# Computed mean nearest-neighbour distance, density of states near the Fermi level and density across crystals of space group Ima2

Calculated mean nearest-neighbour distance, density of states near the Fermi level and density are given for 12 crystals of space group Ima2, using PBEsol as implemented in VASP.

```
crystal   mean nearest-neighbour distance (Å)  DOS within 0.2 eV of the Fermi level (states/eV per atom)  density (g/cm³)
LuZnSn                                 2.7199                                                      0.542              9.3
Hg2TeS                                 2.7041                                                      0.390              9.5
ZrFePb                                 2.6172                                                      0.789             10.6
ZrWSi                                  2.6106                                                      0.545             10.3
TaNbSi                                 2.5928                                                      0.624             10.5
SrTaP2Br                               2.5720                                                      0.233              5.6
TaWSi                                  2.5483                                                      0.724             14.4
NbCoMo                                 2.5000                                                      1.092              9.6
SrTaP2Cl                               2.4996                                                      0.185              5.3
SiGeSn                                 2.4677                                                      0.097              4.8
GePbB2C                                1.8959                                                      0.191              6.6
SiGeC                                  1.8632                                                      0.396              4.6
```

Densities range from 4.6 g/cm³ for SiGeC to 14.4 g/cm³ for TaWSi. The data show a tendency for density to be higher where density of states near the Fermi level is higher. For SiGeC and GePbB2C, the trend is reversed: 0.396 states/eV per atom against 0.191 states/eV per atom in density of states near the Fermi level, but 4.6 g/cm³ against 6.6 g/cm³ in density, so the density of SiGeC is lower. Whether each of these crystals can be synthesised is not settled by such calculations. Some of them exist only on paper.